**Crystals that contain tungsten: calculated mean nearest-neighbour distance, maximum zone-centre phonon frequency without LO shift, minimum optical phonon frequency and shear modulus**

The table below lists the mean nearest-neighbour distance, maximum zone-centre phonon frequency without LO shift, minimum optical phonon frequency and shear modulus of 15 crystals that contain tungsten, calculated with MACE-MPA-0 in MACE 0.3.16.

```
crystal	structure	mean nearest-neighbour distance (Å)	max. phonon at Γ, no LO shift (cm⁻¹)	min. optical phonon at Γ (cm⁻¹)	shear modulus (GPa)
CrWB8	C2/m	1.8428	856	151	218.87
TiWMoSi6	Fmm2	2.5999	387	137	157.06
Ta2WSi6	C222	2.5610	412	130	174.62
VW2Si6	Immm	2.5795	391	116	166.26
NbW2Si5Ge	Cm	2.6295	376	114	157.44
TaW2N3	Amm2	2.1768	520	104	167.48
ZrCu6W	Pmm2	2.5791	206	96	46.09
TaW5N6	C2/m	2.1759	577	93	205.18
FeCo4W3P4	Pm	2.2531	415	91	101.45
Ti2W3Si4	C2/m	2.5891	382	74	68.99
Co3Pt2W5	P4/mmm	2.6429	207	47	133.84
Zr2NbW3N6	P3m1	2.2109	521	34	47.15
TaW5N6	P3m1	1.9937	502	32	50.17
WAs2	P6_3/mmc	2.4796	280	23	33.99
W2SeO9	Cmmm	1.8754	884	-264	93.16
```

Of all the crystals in the table, CrWB8 has the highest minimum optical phonon frequency (151 cm⁻¹) and W2SeO9 has the lowest minimum optical phonon frequency (-264 cm⁻¹). Crystals with a higher shear modulus tend to have a higher minimum optical phonon frequency as well, though not without exceptions. The rule does not hold for every pair. Although TaW5N6 (C2/m) has the higher shear modulus (205.18 GPa, compared with 157.06 GPa for TiWMoSi6), its minimum optical phonon frequency of 93 cm⁻¹ is lower than the 137 cm⁻¹ of TiWMoSi6.

In the phonon table, any negative frequency should be taken as an imaginary one. A structure with imaginary frequencies is not stable in the form that was computed.